# Computed lattice parameter a, density and formation energy of crystals of space group R-3m that contain boron

Calculated values (PBE, ABINIT) of the lattice parameter a, density and formation energy are listed for 9 crystals of space group R-3m that contain boron.

| crystal | a (Å) | density (g/cm³) | formation energy (eV/atom) |
|---|---|---|---|
| B6Sb | 6.463 | 4.26 | 0.03 |
| B6As | 6.155 | 3.56 | -0.17 |
| B6P | 5.995 | 2.59 | -0.30 |
| Nb2VB6 | 5.323 | 6.27 | -0.71 |
| Lu2ZrB6 | 5.557 | 8.64 | -0.80 |
| Zr2VB6 | 5.387 | 5.75 | -0.85 |
| ZrHf2B6 | 5.461 | 9.39 | -1.01 |
| Zr2HfB6 | 5.477 | 7.71 | -1.01 |
| ZrTi2B6 | 5.338 | 5.05 | -1.01 |

Range of the lattice parameter a: from 5.323 Å for Nb2VB6 to 6.463 Å for B6Sb. In most cases, the crystal with the higher formation energy also has the larger lattice parameter a.

Counterexample: Nb2VB6 and Zr2HfB6. Formation energy: -0.71 eV/atom and -1.01 eV/atom. Lattice parameter a: 5.323 Å and 5.477 Å. So Nb2VB6 has the higher formation energy and yet the smaller lattice parameter a. Down the group, the lattice parameter a rises throughout: B6P 5.995 Å, B6As 6.155 Å, B6Sb 6.463 Å. For the 5 crystals that contain zirconium, the lattice parameter a averages 5.444 Å. For the remaining crystals it averages 5.984 Å.